Below are density of states near the Fermi level and Fermi velocity for 15 crystals of space group R3m. They come from calculations with LDA, carried out in Quantum ESPRESSO 7.5. Before these calculations, all structures were relaxed with r2SCAN. Unlike the other columns, the mean atomic mass is taken from the formula rather than calculated.

| crystal | DOS within 0.2 eV of the Fermi level (states/eV per atom) | mean Fermi velocity (×10⁵ m/s) | mean atomic mass (u) |
|---|---|---|---|
| TiCrSiC | 1.0 | 2.28 | 35 |
| TiRuCN | 0.6 | 2.54 | 44 |
| V2AlC | 0.5 | 3.19 | 35 |
| HfTaSiC | 0.7 | 3.90 | 100 |
| ZrVCN | 0.5 | 3.92 | 42 |
| Ti2AlC | 0.4 | 3.93 | 34 |
| CdCuSe2 | 0.6 | 4.05 | 83 |
| TiVCN | 0.4 | 4.21 | 31 |
| TiTaSiC | 0.6 | 4.26 | 67 |
| ZnCuSe2 | 0.5 | 4.50 | 72 |
| Nb2AlC | 0.4 | 4.85 | 56 |
| Ta2AlC | 0.3 | 5.61 | 100 |
| TiNbCN | 0.4 | 6.18 | 42 |
| HfTiCN | 0.3 | 6.46 | 63 |
| TiTaCN | 0.3 | 6.49 | 64 |

In most pairs of crystals, the one with the higher Fermi velocity has the lower density of states near the Fermi level. ZnCuSe2 and Ti2AlC go against this tendency. ZnCuSe2 has the higher Fermi velocity (4.50 ×10⁵ m/s against 3.93 ×10⁵ m/s), yet its density of states near the Fermi level is higher (0.5 states/eV per atom against 0.4 states/eV per atom). The same kind of departure appears for CdCuSe2 and V2AlC. Here CdCuSe2 reaches a higher Fermi velocity, 4.05 ×10⁵ m/s as opposed to 3.19 ×10⁵ m/s, and still its density of states near the Fermi level is higher, at 0.6 states/eV per atom compared with 0.5 states/eV per atom for V2AlC.